# Table of minimum optical phonon frequency, band gap and volume per atom for crystals of three elements

We calculated the minimum optical phonon frequency, band gap and volume per atom of 8 crystals of three elements with SCAN, using VASP 6.6.1, and collected the results in this table.

```
crystal,structure,min. optical phonon at Γ (cm⁻¹),band gap (eV),volume per atom (Å³)
TiCO4,Cmmm,-814,0.00,8.130
YScN2,P4/mmm,-143,0.43,13.128
Al2PbTe4,I422,-57,1.07,32.458
Ga2SbP,P-4m2,26,0.30,24.265
AlInBi2,P-4m2,58,0.00,34.986
MgBe2As2,P-3m1,104,0.79,15.780
ScAlN2,P4/mmm,116,1.12,10.026
LuYO3,P3m1,139,4.73,13.043
```

Crystals with a larger band gap tend to have a higher minimum optical phonon frequency as well. Not every pair fits. The band gap of YScN2 is larger than that of AlInBi2 (0.43 eV against 0.00 eV), and still the minimum optical phonon frequency of YScN2 is lower (-143 cm⁻¹ against 58 cm⁻¹). At 139 cm⁻¹, the minimum optical phonon frequency of LuYO3 is the highest minimum optical phonon frequency here. The lowest minimum optical phonon frequency is that of TiCO4, at -814 cm⁻¹. A negative frequency in this table stands for an imaginary one, so the structure is not stable in this form.